We calculated the transverse speed of sound and mean nearest-neighbour distance of 8 crystals that contain barium with PET-MAD-S 1.6, using UPET, and list them in the table. It should be kept in mind that such calculations do not establish that all of these crystals can be prepared, since some of them exist only on paper.

| crystal | transverse speed of sound (km/s) | mean nearest-neighbour distance (Å) |
|---|---|---|
| BaSr2Pt3Sb3 (R32) | 1.584 | 2.915 |
| BaScGeF (P4/nmm) | 2.274 | 2.713 |
| Ba3CdF8 (Pm-3m) | 2.031 | 2.492 |
| BaZn2TeC (P3m1) | 2.127 | 2.405 |
| BaCa3Cl4F4 (I4mm) | 2.412 | 2.592 |
| Ba2YTaO6 (Fm-3m) | 3.432 | 2.218 |
| BaSrSn6 (Fm-3m) | 1.711 | 3.477 |
| BaMo3Te3 (P6_3/m) | 1.849 | 2.869 |

The mean nearest-neighbour distance and the transverse speed of sound largely run against each other: a larger mean nearest-neighbour distance usually comes with a lower transverse speed of sound. BaScGeF and Ba3CdF8 provide a counterexample. The mean nearest-neighbour distance of BaScGeF is larger (2.713 Å against 2.492 Å), but the transverse speed of sound of BaScGeF is higher (2.274 km/s against 2.031 km/s). Of the crystals in the table, BaSrSn6 has the largest mean nearest-neighbour distance, at 3.477 Å, while Ba2YTaO6 has the smallest, at 2.218 Å.